We calculated the density of states near the Fermi level and distance to the site's neighbours of 12 point defects in crystals that contain aluminium. The method was PBEsol, and the runs were done in VASP 6.6.1.

| crystal | crystal structure | defect | DOS within 0.4 eV of the Fermi level (states/eV per atom) | mean distance to neighbours (Å) |
|---|---|---|---|---|
| Cr2AlC | P6_3/mmc | 6.25% V | 0.831 | 1.9719 |
| Nb3Al2Mo3C4 | P-3m1 | 16.7% Ti | 0.428 | 2.1686 |
| AlInPt | I-4m2 | 12.5% Ag, +3.6% biaxial strain in the (001) plane | 0.389 | 2.7873 |
| TiNbAlC | P-3m1 | W-doped, cell of 32 atoms | 0.358 | 2.0920 |
| AlAg | P3m1 | 6.25% Zn | 0.315 | 2.8560 |
| BaAl4 | I4/mmm | In-doped, −1.5% biaxial strain in the (001) plane, cell of 25 atoms | 0.313 | 2.7728 |
| Al6Cu2Pt | P-3m1 | 4.17% Si | 0.303 | 2.4569 |
| Al3Cu5 | C2/m | Zn-doped, cell of 24 atoms | 0.290 | 2.6302 |
| Zr3Al4C6 | R-3m | 16.7% P | 0.214 | 2.6083 |
| NaAlSi | P4/nmm | 12.5% Mg | 0.198 | 3.2530 |
| Al3Pt2 | P-3m1 | Sn-doped, −0.8% biaxial strain in the (0001) plane, cell of 45 atoms | 0.178 | 2.8682 |
| AlGaSbP | R3m | Pb-doped, cell of 28 atoms | 0.162 | 2.7880 |

Put the density of states near the Fermi level next to the distance to the site's neighbours. Where the density of states near the Fermi level is higher, the distance to the site's neighbours is mostly smaller. Compare AlInPt with 12.5% Ag with Al6Cu2Pt with 4.17% Si. The density of states near the Fermi level is 0.389 states/eV per atom for AlInPt with 12.5% Ag and 0.303 states/eV per atom for Al6Cu2Pt with 4.17% Si. The distance to the site's neighbours is 2.7873 Å for AlInPt with 12.5% Ag and 2.4569 Å for Al6Cu2Pt with 4.17% Si. So here the trend breaks, since the distance to the site's neighbours of AlInPt with 12.5% Ag is larger.

Now split the table. 4 crystals contain carbon. Their mean density of states near the Fermi level is 0.458 states/eV per atom. The others average 0.269 states/eV per atom. In the table, Cr2AlC with 6.25% V has the highest density of states near the Fermi level. That value is 0.831 states/eV per atom. At the other end sits Pb-doped AlGaSbP, with 0.162 states/eV per atom.